The table lists the defect formation energy and outward shift of the neighbours of 14 point defects in crystals that contain zirconium, all calculated with r2SCAN in VASP.

| crystal | crystal structure | defect | defect formation energy (eV) | mean outward shift of neighbours (Å) |
|---|---|---|---|---|
| ZrSn2S6 | – | S vacancy (next to 2 Sn and 1 Zr), sheet, cell of 26 atoms | 1.87 | 0.121 |
| ZrTa2C3 | I4/mmm | C vacancy (next to 2 Ta and 4 Zr), cell of 29 atoms | 0.80 | 0.078 |
| ZrTi3N4 | Pm-3m | Ti-on-Zr antisite, cell of 32 atoms | −0.45 | −0.052 |
| MgZrInC | P-6m2 | Mg-on-In antisite (next to 6 In and 6 Zr), cell of 32 atoms | 1.09 | 0.013 |
| ZrSi2 | Cmcm | Zr vacancy, cell of 29 atoms | 2.05 | −0.113 |
| ZrHf2TiO8 | I-42m | Hf vacancy, cell of 23 atoms | 16.61 | 0.336 |
| Zr2TiPtSi4 | Pm | Pt vacancy, cell of 31 atoms | 1.94 | −0.168 |
| ZrHfN2 | P-3m1 | N vacancy (next to 3 Hf and 3 Zr), cell of 31 atoms | 3.93 | 0.035 |
| ZrAl2 | P6_3/mmc | Al vacancy (site 2 of 2), cell of 35 atoms | 2.34 | −0.157 |
| ZrTiH4 | C2/m | Ti vacancy, cell of 23 atoms | 2.47 | 0.088 |
| ZrSnSe2S2 | Cc | S vacancy (3-fold site), cell of 23 atoms | 1.51 | 0.161 |
| Zr3GeO8 | I-42m | Ge-on-Zr antisite (8-fold site), cell of 24 atoms | 8.93 | −0.056 |
| Zr3CN | R3c | C vacancy, cell of 29 atoms | 1.78 | 0.054 |
| ZrNbF6 | Fm-3m | Zr-on-Nb antisite, cell of 32 atoms | −3.08 | −0.022 |

Plot defect formation energy against outward shift of the neighbours for this set and you get a scatter without an obvious trend. The Hf vacancy in ZrHf2TiO8 has the largest outward shift of the neighbours in the table, 0.336 Å, while the Pt vacancy in Zr2TiPtSi4 has the smallest, −0.168 Å. The defect energies are for neutral defects, with atoms exchanged with the pure elements.